## Crystals of space group P3m1: bulk modulus, density of states near the Fermi level and maximum zone-centre phonon frequency without LO shift

The table lists the bulk modulus, density of states near the Fermi level and maximum zone-centre phonon frequency without LO shift of 12 crystals of space group P3m1, all calculated with PBE+D3(BJ) in the unnamed plane-wave code.

\begin{tabular}{lrrr}
\hline
crystal & bulk modulus (GPa) & DOS within 0.2 eV of the Fermi level (states/eV per atom) & max. phonon at Γ, no LO shift (cm⁻¹) \\
\hline
ReWTeS3 & 62.04 & 0.35 & 425 \\
NbWSeS3 & 59.42 & 0.46 & 410 \\
NbWTe2S2 & 50.85 & 0.64 & 376 \\
PtSnTe4 & 49.49 & 0.44 & 174 \\
Ti2SeS3 & 43.47 & 0.22 & 392 \\
Ti2Se3S & 43.30 & 0.29 & 361 \\
Nb2Te3Se & 43.26 & 1.04 & 270 \\
NbSnSe2S2 & 40.02 & 0.41 & 345 \\
Ge2Se3S & 38.78 & 0.21 & 347 \\
TiSnSeS3 & 38.73 & 0.34 & 364 \\
ZrHf2Te3Se3 & 31.32 & 0.24 & 245 \\
NaInI4 & 21.62 & 0.56 & 157 \\
\hline
\end{tabular}

On the whole, the maximum zone-centre phonon frequency without LO shift is higher where the bulk modulus is higher, although the rule is not strict. One exception is PtSnTe4, which has a higher bulk modulus than TiSnSeS3 (49.49 GPa against 38.73 GPa) but a lower maximum zone-centre phonon frequency without LO shift (174 cm⁻¹ against 364 cm⁻¹). Although the bulk modulus of Ti2SeS3 (43.47 GPa) is close to that of Nb2Te3Se (43.26 GPa), their maximum zone-centre phonon frequencies without LO shift differ clearly: 392 cm⁻¹ against 270 cm⁻¹.